Listed below are 11 crystals that contain copper with their density of states near the Fermi level, density and mean nearest-neighbour distance, as computed with PBE in SIESTA. The column of mean atomic mass depends only on the formula of each crystal, not on the calculations.

| crystal | mean atomic mass (u) | DOS within 0.2 eV of the Fermi level (states/eV per atom) | density (g/cm³) | mean nearest-neighbour distance (Å) |
|---|---|---|---|---|
| NiCuAuSn (F-43m) | 109.48 | 0.53 | 11.456 | 2.742 |
| NiCu2Sn (Pmmn) | 76.12 | 0.46 | 9.000 | 2.606 |
| AlCu2Ag (R-3m) | 65.49 | 0.27 | 7.756 | 2.554 |
| Cu2AgSn (F-43m) | 88.42 | 0.23 | 8.975 | 2.770 |
| Al4NiCu2Ag (Pmmm) | 50.20 | 0.24 | 5.996 | 2.585 |
| ZrCuSi2 (P4/nmm) | 52.73 | 0.41 | 5.583 | 2.564 |
| CuAuPdSn (Pmm2) | 121.41 | 0.38 | 11.833 | 2.799 |
| Al4NiCu2Ir (Pmmm) | 60.74 | 0.34 | 7.622 | 2.560 |
| AlCu (NiAs type) | 45.26 | 0.45 | 4.748 | 2.484 |
| NbCo2Cu (P4/mmm) | 68.58 | 0.21 | 9.146 | 2.557 |
| InNiCuSn (F-43m) | 88.94 | 0.53 | 8.183 | 2.862 |

InNiCuSn has the largest mean nearest-neighbour distance in the table, 2.862 Å. The smallest value, 2.484 Å, belongs to AlCu. Crystals with a higher mean atomic mass generally have a larger mean nearest-neighbour distance as well. AlCu2Ag departs from this tendency: its mean atomic mass is higher than that of Al4NiCu2Ag (65.49 u against 50.20 u), yet its mean nearest-neighbour distance is smaller (2.554 Å against 2.585 Å).